**Calculated minimum direct gap and volume per atom for crystals that contain magnesium**

For 11 crystals that contain magnesium, the minimum direct gap and volume per atom were computed at the revPBE level with SIESTA. The table gives the results.

```json
[
  {"crystal": "MgSiN2", "structure": "I-42d", "minimum direct gap (eV)": 3.73, "volume per atom (Å³)": 11.0},
  {"crystal": "MgTiO3", "structure": "R-3", "minimum direct gap (eV)": 3.57, "volume per atom (Å³)": 10.8},
  {"crystal": "Mg4ZnO5", "structure": "I4/m", "minimum direct gap (eV)": 3.45, "volume per atom (Å³)": 10.1},
  {"crystal": "MgTiAl2O6", "structure": "R-3", "minimum direct gap (eV)": 3.27, "volume per atom (Å³)": 10.4},
  {"crystal": "MgWO4", "structure": "P2/c", "minimum direct gap (eV)": 3.25, "volume per atom (Å³)": 11.7},
  {"crystal": "Mg2ZnO3", "structure": "Immm", "minimum direct gap (eV)": 3.20, "volume per atom (Å³)": 10.1},
  {"crystal": "Mg2SeS", "structure": "Pmn2_1", "minimum direct gap (eV)": 2.68, "volume per atom (Å³)": 26.2},
  {"crystal": "Mg3Cd2Te3Se2", "structure": "Cm", "minimum direct gap (eV)": 1.45, "volume per atom (Å³)": 33.1},
  {"crystal": "MgCd3Se4", "structure": "P3m1", "minimum direct gap (eV)": 0.98, "volume per atom (Å³)": 30.5},
  {"crystal": "NaMgAs", "structure": "P4/nmm", "minimum direct gap (eV)": 0.91, "volume per atom (Å³)": 24.4},
  {"crystal": "Mg2Hg2TeSe3", "structure": "Cm", "minimum direct gap (eV)": 0.46, "volume per atom (Å³)": 32.0}
]
```

The table shows a tendency for the volume per atom to drop as the minimum direct gap rises. An exception appears between MgSiN2 (minimum direct gap 3.73 eV, volume per atom 11.0 Å³) and Mg2ZnO3 (minimum direct gap 3.20 eV, volume per atom 10.1 Å³). The minimum direct gap is larger for MgSiN2, but its volume per atom is larger. The mean volume per atom is 30.4 Å³ for the 4 crystals that contain selenium and 12.6 Å³ for the remaining ones.

Because revPBE usually overestimates volumes slightly, the densities it gives tend to be slightly low.